**Volume per atom and density of crystals of space group P3m1**

We calculated the volume per atom and density of 9 crystals of space group P3m1 with PBE, using the unnamed plane-wave code. The results are shown in the table below. The mean atomic mass is not a result of the calculations. It follows directly from the chemical formula.

```
crystal   mean atomic mass (u)  volume per atom (Å³)  density (g/cm³)
TiZn4N                      54                 14.61            6.128
AlIn2As3                    80                 27.44            4.855
ZrAl2N3                     31                 12.31            4.207
Ca3ZrN3                     36                 17.35            3.466
BP2                         24                 13.63            2.954
SiC                         20                 10.50            3.171
Zr3H                        69                 17.99            6.338
LaBe2                       52                 20.32            4.275
WSi4                        59                 16.98            5.793
```

Comparing any two crystals in the table, the one with the larger volume per atom will usually have the higher mean atomic mass too. This is a general pattern rather than a rule without exceptions. Ca3ZrN3 does not follow this pattern. Its volume per atom of 17.35 Å³ is larger than the 14.61 Å³ of TiZn4N, yet its mean atomic mass, 36 u, is lower than that of TiZn4N (54 u). The crystal with the largest volume per atom is AlIn2As3 (27.44 Å³), and the one with the smallest volume per atom is SiC (10.50 Å³).

Measured volumes are usually slightly smaller than those from PBE, so the densities from PBE tend to be slightly too low.